The following table gives 11 crystals of space group R-3m that contain sulfur together with their mean nearest-neighbour distance and band gap, as obtained from PBE+D3(BJ) calculations run in VASP 6.6.1. Band gaps calculated with PBE+D3(BJ) are usually smaller than measured ones.

| crystal | mean nearest-neighbour distance (Å) | band gap (eV) |
|---|---|---|
| ZnGa2S4 | 2.281 | 1.1 |
| Ta2CS2 | 2.327 | 0.0 |
| Mo2PS2 | 2.402 | 0.0 |
| Mo4S3 | 2.431 | 0.0 |
| As8S9 | 2.524 | 0.0 |
| S | 2.543 | 0.0 |
| Sn2SeS3 | 2.605 | 0.7 |
| Sb2S3 | 2.705 | 0.2 |
| Sb2TeS2 | 2.772 | 0.7 |
| Sb10S3 | 2.852 | 0.0 |
| Y2Te2S | 2.919 | 0.2 |

The mean nearest-neighbour distance ranges from 2.281 Å for ZnGa2S4 up to 2.919 Å for Y2Te2S. We looked for a connection between mean nearest-neighbour distance and band gap in these data but found none that is clear.